# Table of surface energy and mean nearest-neighbour distance for films that contain carbon

Below, 8 films that contain carbon are listed together with their surface energy and mean nearest-neighbour distance. All values were obtained from calculations with PET-OMat-S in UPET 0.3.1.

```
crystal          crystal structure    film  surface energy (J/m²)  mean nearest-neighbour distance (Å)
GeC(11-20)                    R-3m  13.0 Å                   1.50                                1.758
Al2CO(010)                    Ima2   7.8 Å                   1.32                                1.872
MoC(110)               zinc blende   6.6 Å                   1.53                                1.959
Ti2Mo2CN(100)                I-4m2   8.4 Å                   1.81                                2.017
Si3Ge3C2(11-20)               P3m1   8.4 Å                   0.35                                2.063
SiGePbC(11-20)                 R3m   5.8 Å                   0.90                                2.083
CdSiTeC(11-20)                P3m1   5.8 Å                   0.35                                2.089
WMo2C3(11-20)                P-6m2   8.6 Å                   3.54                                2.122
```

A mean surface energy of 2.29 J/m² is found for the 3 crystals that contain molybdenum. The others average 0.88 J/m². Within this set, the mean nearest-neighbour distance gives no clear indication of the surface energy.